**Crystals of space group Pmm2 compared by effective hole mass and minimum direct gap**

Using GPAW and PBE, I worked out the effective hole mass and minimum direct gap of 14 crystals of space group Pmm2. The results are gathered in the table. No calculation lies behind the mean atomic mass. The formula fixes it.

```
crystal      hole mass (mₑ)  mean atomic mass (u)  minimum direct gap (eV)
Pb2SeS                  0.1                131.36                     0.43
Cd8Te6SeS               0.2                110.99                     0.46
BaTiH2Se2               0.4                 57.53                     0.66
MgCdHg2S4               0.3                 83.27                     0.69
Si11Ge                  0.2                 31.80                     0.70
CdSnSeS                 0.7                 85.54                     1.01
MgCd2SnSe4              0.8                 85.46                     1.39
ZnPbSeS                 0.6                 95.90                     1.40
MgCdSeS                 0.4                 61.94                     1.59
MgCd2SnS4               0.9                 62.01                     1.73
BaTi2SnO6               1.4                 44.78                     2.21
MgZn3S4                 0.4                 43.59                     2.27
Li2Ag2BrCl3             1.0                 51.98                     2.46
Hf3TiO8                 1.7                 59.28                     2.81
```

Crystals with a larger minimum direct gap mostly turn out to have a larger effective hole mass as well. MgZn3S4 and MgCd2SnSe4 break the pattern. With 2.27 eV, MgZn3S4 has the larger minimum direct gap (against 1.39 eV for MgCd2SnSe4), while its effective hole mass of 0.4 mₑ is smaller than the 0.8 mₑ of MgCd2SnSe4. The 3 crystals that contain titanium average 1.2 mₑ in effective hole mass. The remaining ones average 0.5 mₑ.